## Computed mean nearest-neighbour distance, band gap and density in crystals of space group Cmm2 that contain oxygen

For 9 crystals of space group Cmm2 that contain oxygen, the mean nearest-neighbour distance, band gap and density were calculated with r2SCAN, using VASP. The values are collected below. The column for mean atomic mass is taken from the formula alone.

```
crystal,mean nearest-neighbour distance (Å),band gap (eV),mean atomic mass (u),density (g/cm³)
V2MoO8,1.729,1.11,30,3.783
V2WO8,1.742,1.26,38,4.861
Nb2MoO8,1.842,1.62,37,4.418
Ta2MoO8,1.879,1.58,53,6.380
Ti2VWO8,1.937,0.00,38,5.947
IrRuW2O8,1.945,0.00,66,9.854
TaVW2O8,1.956,0.00,61,9.161
TaNbW2O8,1.996,0.00,64,9.227
Hf2TaVO8,2.009,0.72,60,8.424
```

For V2MoO8 1.11 eV, Nb2MoO8 1.62 eV, Ta2MoO8 1.58 eV, where one element moves down its group, the band gap does not follow a single direction. As a tendency, the crystals with the higher densities are those with the smaller band gaps, with some exceptions. Ta2MoO8 and V2MoO8 go the other way. Although the density of Ta2MoO8 is higher (6.380 g/cm³ versus 3.783 g/cm³), its band gap of 1.58 eV is larger than the 1.11 eV found for V2MoO8. Averaged over the 3 crystals that contain molybdenum, the band gap is 1.44 eV. Over the rest it is 0.33 eV.